Formation energy and shear modulus in crystals of 5 elements

Below are formation energy and shear modulus for 12 crystals of 5 elements. All values come from SevenNet-l3i5 calculations run in SevenNet.

```
crystal               formation energy (eV/atom)  shear modulus (GPa)
Zn2Hg2TeSe2S (P3m1)                        −0.37                 14.6
MgCd2Cu2HgO6 (Cm)                          −0.89                 17.5
La2MnCoSiGe (Pm)                           −0.59                 21.6
Al2GaInSb2As2 (C2)                         −0.25                 22.3
HfVNi4Pd2Ge4 (I4mm)                        −0.45                 28.7
AlGa2In2As4P (Cm)                          −0.34                 29.9
SrAlGaGe2O8 (P3)                           −2.23                 30.8
ScZrHf3AlN2 (P3m1)                         −1.04                 49.1
Sc2AlGaIn2N6 (Cm)                          −0.82                 51.6
ScInSiGeO7 (C2)                            −2.39                 53.5
Zn3Al2GaIn3O12 (Cm)                        −1.91                 57.9
SrLi2TaNbO7 (P4/mmm)                       −2.71                 67.3
```

In general, the formation energy decreases as the shear modulus increases, though not in every case. The trend does not always hold. AlGa2In2As4P has a higher shear modulus than MgCd2Cu2HgO6 (29.9 GPa against 17.5 GPa), yet its formation energy is higher: −0.34 eV/atom compared with −0.89 eV/atom. Crystals that contain scandium, 3 in number, average 51.4 GPa in shear modulus, compared with 32.3 GPa for the rest. At 67.3 GPa, the shear modulus of SrLi2TaNbO7 is the highest in the table. At 14.6 GPa, that of Zn2Hg2TeSe2S is the lowest.